Crystals that contain nickel, calculated density of states near the Fermi level and minimum optical phonon frequency

The table lists density of states near the Fermi level and minimum optical phonon frequency for 17 crystals that contain nickel, calculated with PBE in the unnamed plane-wave code.

\begin{tabular}{lrrr}
\hline
crystal & structure & DOS within 0.2 eV of the Fermi level (states/eV per atom) & min. optical phonon at Γ (cm⁻¹) \\
\hline
Ni2RuSi6 & Immm & 0.24 & 117.9 \\
Mn3Co2Ni & P4/mmm & 0.78 & 137.1 \\
NiCu3 & Fm-3m & 0.44 & 174.4 \\
NiIrSi2 & Pmc2\_1 & 0.34 & 114.4 \\
TiNi & P2\_1/m & 0.71 & 150.0 \\
La2NiS4 & I4/mmm & 0.73 & 59.9 \\
Zn2NiPd & Pmmm & 0.28 & 124.8 \\
NiSb & NiAs type & 0.55 & 122.9 \\
NiRu3 & Cmc2\_1 & 1.09 & 130.3 \\
MnInNi2 & Heusler & 0.70 & 146.9 \\
Fe5Ni4Pt & Pmmm & 0.62 & 48.7 \\
In3Ni2 & P-3m1 & 0.35 & 104.5 \\
InNiCu2 & F-43m & 0.44 & 138.1 \\
Ni2CuSn & Amm2 & 0.63 & 84.0 \\
Ni2Pt & I4/mmm & 1.56 & 132.8 \\
NiCu2Sn & F-43m & 0.39 & 135.3 \\
NiSe & NiAs type & 0.66 & 90.2 \\
\hline
\end{tabular}

Across the table, density of states near the Fermi level and minimum optical phonon frequency vary without a clear relation. The density of states near the Fermi level is highest for Ni2Pt (1.56 states/eV per atom) and lowest for Ni2RuSi6 (0.24 states/eV per atom).